### Band gap and formation energy across crystals of space group I-42m

The table lists band gap and formation energy for 9 crystals of space group I-42m. We compute every value with PBE, running Quantum ESPRESSO.

```
crystal     band gap (eV)  formation energy (eV/atom)
BaZrAl2O6             3.0                       −2.86
SrZrAl2O6             2.9                       −2.98
CaZrAl2O6             2.8                       −3.01
NaLaTi2O6             2.1                       −3.03
LuYIn2O6              1.9                       −2.17
Al4BiSb2As            0.6                       −0.17
Li2Cu2MoS4            0.0                       −0.53
SrCaTa2O6             0.0                       −2.82
SiSn7                 0.0                        0.12
```

When the formation energy goes up, the band gap mostly goes down. BaZrAl2O6 breaks this: its formation energy is −2.86 eV/atom against −3.03 eV/atom for NaLaTi2O6, so it has the higher formation energy, yet its band gap of 3.0 eV is larger than the 2.1 eV of NaLaTi2O6. The band gap increases all the way along this series, where only one element moves down its group: CaZrAl2O6 2.8 eV, SrZrAl2O6 2.9 eV, BaZrAl2O6 3.0 eV. BaZrAl2O6 and SrCaTa2O6 have almost the same formation energy, −2.86 eV/atom and −2.82 eV/atom, but their band gap differs clearly: 3.0 eV against 0.0 eV.